Using SIESTA 5.4.2 at the AM05 level, we computed the band gap and volume per atom of 19 crystals that contain zinc. The table collects these results.

| crystal | band gap (eV) | volume per atom (Å³) |
|---|---|---|
| TiTa3Zn2Si2 (Fmm2) | 0.000 | 15.0 |
| YZnSn (Ima2) | 0.000 | 22.1 |
| LiZn3Ag4 (Im-3m) | 0.000 | 14.9 |
| TiTaZnSi (Fmmm) | 0.000 | 14.7 |
| ZnCd3O4 (P-43m) | 0.000 | 14.9 |
| Zn6Te3Se2S (P31m) | 0.523 | 25.4 |
| K2ZnO2 (Immm) | 0.714 | 17.5 |
| ZnCd5Te6 (P31m) | 0.853 | 33.8 |
| ZnCdSe2 (P3m1) | 0.857 | 25.9 |
| ZnO (zinc blende) | 0.861 | 11.8 |
| MgZnPI (P3m1) | 1.045 | 28.1 |
| Zn3CdTe4 (Amm2) | 1.131 | 29.6 |
| Li2Zn2AsP (R3m) | 1.153 | 16.3 |
| Zn4Te2SeS (Pm) | 1.156 | 25.1 |
| Zn5CdTe6 (P31m) | 1.185 | 29.9 |
| ZnGeN2 (Pna2_1) | 1.940 | 11.4 |
| Zn3Be2Se2S3 (R3m) | 2.287 | 18.4 |
| ZnCO3 (R-3c) | 3.752 | 9.4 |
| ZnCl2 (I-42d) | 4.320 | 27.8 |

- In this table the volume per atom and the band gap show no clear relation to each other.
- No crystal in the table exceeds ZnCd5Te6 in volume per atom (33.8 Å³), and none falls below ZnCO3 (9.4 Å³).
- MgZnPI (28.1 Å³) and ZnCl2 (27.8 Å³) are close in volume per atom, yet they stand well apart in band gap, at 1.045 eV and 4.320 eV.
- If we take only the 5 crystals that contain tellurium, we find a mean volume per atom of 28.8 Å³, compared with 17.7 Å³ for all others.

One should expect band gaps from AM05 to be somewhat smaller than measured band gaps. These results do not establish that each crystal can be made. Some of the structures here exist only on paper.